**Maximum zone-centre phonon frequency without LO shift and formation energy of crystals of space group P3m1 that contain carbon**

Listed here are 7 crystals of space group P3m1 that contain carbon together with their maximum zone-centre phonon frequency without LO shift and formation energy. The calculations used MACE-MPA-0 as implemented in MACE 0.3.16.

```
crystal,"max. phonon at Γ, no LO shift (cm⁻¹)",formation energy (eV/atom)
Ru2Mo2CN3,520.24,0.12
TiNb2WC4,578.76,-0.10
TaGeSnC,608.82,0.62
HfSi5C6,839.97,-0.13
NbSi5C6,854.06,-0.17
HfSi7C8,856.17,-0.17
ZrSi7C8,857.08,-0.15
```

On the whole, formation energy runs against maximum zone-centre phonon frequency without LO shift: where the maximum zone-centre phonon frequency without LO shift is higher, the formation energy tends to be lower. ZrSi7C8 and NbSi5C6 go against this: ZrSi7C8 has the higher maximum zone-centre phonon frequency without LO shift of the two (857.08 cm⁻¹ against 854.06 cm⁻¹), yet its formation energy is higher, -0.15 eV/atom against -0.17 eV/atom. Split by whether they contain silicon, the crystals differ in mean formation energy: -0.15 eV/atom for those 4, 0.21 eV/atom for the others.

Such calculations leave open whether all of these crystals can be made, since some exist only on paper.